Below are the maximum zone-centre phonon frequency without LO shift and Young's modulus of 18 crystals that contain cobalt. These were computed, not measured. We used SevenNet-l3i5 as run in SevenNet. We did not calculate the mean atomic mass. We read it off the chemical formula.

```
crystal              structure  mean atomic mass (u)  max. phonon at Γ, no LO shift (cm⁻¹)  Young's modulus (GPa)
Ti2Al5Co2Rh5              P4mm                  61.6                                   377                    142
Al3Co                 P4_2/mnm                  35.0                                   427                    105
CoNi2AuSi4                  Pm                  60.7                                   402                    102
Co5NiRu                     Cm                  64.9                                   298                    233
CdCoO3                    C2/c                  43.9                                   568                     47
SrZrCo4Ge4                C2/m                  70.5                                   290                    116
SrCoNiAs2                I-4m2                  71.0                                   210                     58
CoIrSi                P6_3/mmc                  93.1                                   369                    194
VCoNiSi6                  I4mm                  37.5                                   436                    103
MnCoB2                  P2_1/m                  33.9                                   779                    288
Sc2CoRuO6                 C2/m                  34.6                                   595                     85
GaCoO3        cubic perovskite                  35.3                                   572                     92
HfCo3               Cu3Au type                  88.8                                   215                    106
Co2NiRuSi8                P2/m                  41.9                                   374                     61
CoNiIrSi6                 I4mm                  53.2                                   383                     94
CoNiPt                    Imm2                 104.2                                   228                    213
TiTaCo6                  P-6m2                  72.8                                   274                    156
Co3PdSi8                  Cmmm                  42.3                                   380                     84
```

Mean atomic mass and maximum zone-centre phonon frequency without LO shift tended to move in opposite directions. A higher mean atomic mass usually came with a lower maximum zone-centre phonon frequency without LO shift. Compare CoNi2AuSi4 with Co2NiRuSi8. The mean atomic mass of CoNi2AuSi4 was 60.7 u, that of Co2NiRuSi8 was 41.9 u. The maximum zone-centre phonon frequency without LO shift came to 402 cm⁻¹ and 374 cm⁻¹. So the maximum zone-centre phonon frequency without LO shift of CoNi2AuSi4 was higher, against the tendency. Among the crystals that contain oxygen, 3 in all, the maximum zone-centre phonon frequency without LO shift averaged 578 cm⁻¹. The remaining crystals averaged 363 cm⁻¹. MnCoB2 had the highest maximum zone-centre phonon frequency without LO shift in the table, 779 cm⁻¹. SrCoNiAs2 had the lowest, 210 cm⁻¹.